For 10 crystals of two elements, the elastic constant C44 and density were calculated with SevenNet-l3i5 using SevenNet, and the results are collected below.

```
crystal               C44 (GPa)  density (g/cm³)
AlCu2 (I4/mmm)            56.74            6.720
NiGe (CsCl type)          27.65            8.460
Ti2Ni (antifluorite)       6.02            5.181
FePt5 (P-3m1)             49.96           19.226
Zn3Ru2 (P4_132)           27.76            9.258
TiAg (CsCl type)          53.82            7.383
MnNi (CsCl type)         107.25            7.599
Al7Pd3 (Im-3m)            17.76            4.947
NbGe2 (I4/mmm)            75.87            7.897
Si3Sn (P-4m2)             37.17            3.516
```

No clear trend connects density with elastic constant C44 in this set. Values of elastic constant C44 range from 6.02 GPa for Ti2Ni to 107.25 GPa for MnNi.